Calculated densities of states near the Fermi level across crystals of space group P3m1

Calculations with RPBE in GPAW 26.7.0 supplied the densities of states near the Fermi level shown here for 10 crystals of space group P3m1. Prior to these calculations, rev-vdW-DF2 was used to relax the structures. Values of mean atomic mass follow from the formula alone.

\begin{tabular}{lrr}
\hline
crystal & DOS within 0.2 eV of the Fermi level (states/eV per atom) & mean atomic mass (u) \\
\hline
Si2Ge2SnC & 0.27 & 55.36 \\
AlTlPN & 0.48 & 69.09 \\
ReSnS4 & 0.41 & 72.19 \\
TaMoSeS3 & 0.42 & 75.34 \\
CdPbPCl & 0.26 & 96.51 \\
RePbSe2S2 & 0.78 & 102.58 \\
CdPbAsCl & 0.23 & 107.50 \\
CdPbSbCl & 0.34 & 119.20 \\
ZrWTe3Se & 0.30 & 122.81 \\
ReSnTe4 & 0.84 & 135.89 \\
\hline
\end{tabular}

No clear relation between density of states near the Fermi level and mean atomic mass appears in this table. At 0.84 states/eV per atom, the density of states near the Fermi level of ReSnTe4 is the highest listed. CdPbAsCl sits at the other end with 0.23 states/eV per atom.